### Crystals that contain germanium: densities of states near the Fermi level

The data set covers 14 crystals that contain germanium. Their densities of states near the Fermi level are computed values, from r2SCAN+SOC calculations run in VASP. The crystal structures had been relaxed beforehand with PBEsol, not with the method used for these calculations. The column giving mean atomic mass is obtained from each formula and is not an outcome of the calculations.

```
crystal             mean atomic mass (u)  DOS within 0.2 eV of the Fermi level (states/eV per atom)
Si4GeSnC2 (Pm)                     40.96                                                      0.218
LiAgGeN2 (P-4m2)                   43.09                                                      0.067
SiGe2C (Pmn2_1)                    46.34                                                      0.215
Mn3Ge (P6_3/mmc)                   59.36                                                      0.787
Fe2CoGe (F-43m)                    60.81                                                      0.592
LaMnGe (P4/nmm)                    88.83                                                      0.897
GeSn (P3m1)                        95.67                                                      0.087
GeSn (Pmma)                        95.67                                                      0.059
ScAuGe (P6_3mc)                   104.85                                                      0.282
GePb2C (R3m)                      124.76                                                      0.378
TaGe (zinc blende)                126.79                                                      0.710
PtGe (zinc blende)                133.86                                                      0.415
LaPtGe (I4_1md)                   135.54                                                      0.545
GePb (zinc blende)                139.91                                                      0.117
```

The highest density of states near the Fermi level in the table belongs to LaMnGe (0.897 states/eV per atom), and the lowest to GeSn (Pmma) (0.059 states/eV per atom). No consistent link between density of states near the Fermi level and mean atomic mass is apparent in these data.